### Computed elastic constant C13, elastic constant C44, maximum zone-centre phonon frequency without LO shift and mean nearest-neighbour distance of selected crystals that contain yttrium

This table contains 14 crystals that contain yttrium together with their elastic constant C13, elastic constant C44, maximum zone-centre phonon frequency without LO shift and mean nearest-neighbour distance, each calculated with PET-OMat-S as implemented in UPET 0.3.1.

```
crystal    structure  C13 (GPa)  C44 (GPa)  max. phonon at Γ, no LO shift (cm⁻¹)  mean nearest-neighbour distance (Å)
NaYBr2Cl2        R3m       16.6          9                                 234.9                                2.852
Y3VO6          P-62m       63.0         18                                 630.3                                2.074
YMnAl         P4/nmm       48.4         20                                 324.1                                2.693
Y2MoGeS8       I-4m2       35.9         22                                 490.6                                2.315
Y2InPdSn4     P4/mmm       50.2         25                                 185.3                                3.169
TbYZn4        P6/mmm       35.0         26                                 191.4                                2.758
Y2ZnPdSn4     P4/mmm       50.0         29                                 192.3                                3.149
YCrGe3      P6_3/mmc       70.5         39                                 323.1                                2.597
YGa2Pt2       I4/mmm       95.1         51                                 267.1                                2.635
YScMn2O6       P-3m1      123.1         92                                 727.4                                1.995
Y2Sc2InN5        R3m       80.8         94                                 586.2                                2.339
GdYN2         P4/mmm       75.8        110                                 398.4                                2.471
YSc2AlN4      I4/mmm      118.5        140                                 538.1                                2.157
YAl4N5          R-3m       72.4        142                                 763.9                                2.102
```

For most pairs of crystals in the table, the one with the higher elastic constant C13 also has the higher elastic constant C44. One deviation concerns Y3VO6 and TbYZn4: with 63.0 GPa against 35.0 GPa, Y3VO6 has the higher elastic constant C13, yet its elastic constant C44, 18 GPa, is lower than the 26 GPa of TbYZn4. The elastic constant C13 ranges from 16.6 GPa for NaYBr2Cl2 to 123.1 GPa for YScMn2O6. For the 3 crystals that contain scandium, the mean elastic constant C13 is 107.5 GPa. For the remaining crystals it is 55.7 GPa.

These results do not show that every listed crystal can be prepared. Some of the structures are hypothetical.